The values of density and volume per atom in this table are calculated, not measured. They come from PBEsol runs in VASP for 11 crystals of space group Fmmm. Unlike the other columns, the mean atomic mass follows directly from the formula.

\begin{tabular}{lrrr}
\hline
crystal & density (g/cm³) & mean atomic mass (u) & volume per atom (Å³) \\
\hline
CsK3Pd2Cl8 & 2.903 & 53.3 & 30.50 \\
ZrSi4GeSn2O16 & 5.400 & 32.1 & 9.86 \\
LaNi2Si2 & 6.535 & 62.5 & 15.88 \\
Pb5Se3S2 & 8.131 & 133.7 & 27.31 \\
CoNiB & 8.481 & 42.8 & 8.38 \\
CoPdB & 9.675 & 58.7 & 10.08 \\
HfMoSi & 10.552 & 100.8 & 15.87 \\
Nb3W2 & 12.896 & 129.3 & 16.65 \\
CoPtB & 14.013 & 88.3 & 10.46 \\
Cr2Pd3Pt3 & 14.741 & 126.1 & 14.20 \\
NbW4 & 17.186 & 165.7 & 16.01 \\
\hline
\end{tabular}

The mean atomic mass and the density tend to rise together. Some crystals do not follow this. Pb5Se3S2 and CoPtB do not fit the tendency. The mean atomic mass is 133.7 u for Pb5Se3S2 and 88.3 u for CoPtB. The density is 8.131 g/cm³ for Pb5Se3S2 and 14.013 g/cm³ for CoPtB, so the density of Pb5Se3S2 is lower. Pb5Se3S2 is less dense than CoPtB although its atoms are heavier. The reason is volume. Each atom of Pb5Se3S2 occupies 27.31 Å³, each atom of CoPtB 10.46 Å³. Since density is mass over volume per atom, the extra room outweighs the extra mass.